**Volume per atom, density, lattice parameter c and effective electron mass across crystals of space group Pbcn**

We run r2SCAN calculations in the unnamed code on 6 crystals of space group Pbcn and collect their volume per atom, density, lattice parameter c and effective electron mass in the table below.

| crystal | volume per atom (Å³) | density (g/cm³) | c (Å) | electron mass (mₑ) |
|---|---|---|---|---|
| LaSbO4 | 15.102 | 5.9 | 5.1333 | 0.551 |
| ZnTe2O5 | 14.651 | 5.7 | 5.9952 | 1.065 |
| ZrO2 | 12.442 | 5.5 | 5.2291 | 1.574 |
| HfO2 | 12.254 | 9.5 | 5.2229 | 1.013 |
| SnO2 | 11.863 | 7.0 | 5.2380 | 0.207 |
| GeO2 | 9.126 | 6.3 | 4.7706 | 0.245 |

The table shows a clear tendency. Crystals whose effective electron mass is larger mostly have a density that is lower. Take HfO2 and GeO2. The effective electron mass of HfO2 is larger, 1.013 mₑ against 0.245 mₑ, but its density, 9.5 g/cm³, is higher than that of GeO2, 6.3 g/cm³. ZrO2 has the largest effective electron mass in the table, 1.574 mₑ, and SnO2 has the smallest, 0.207 mₑ.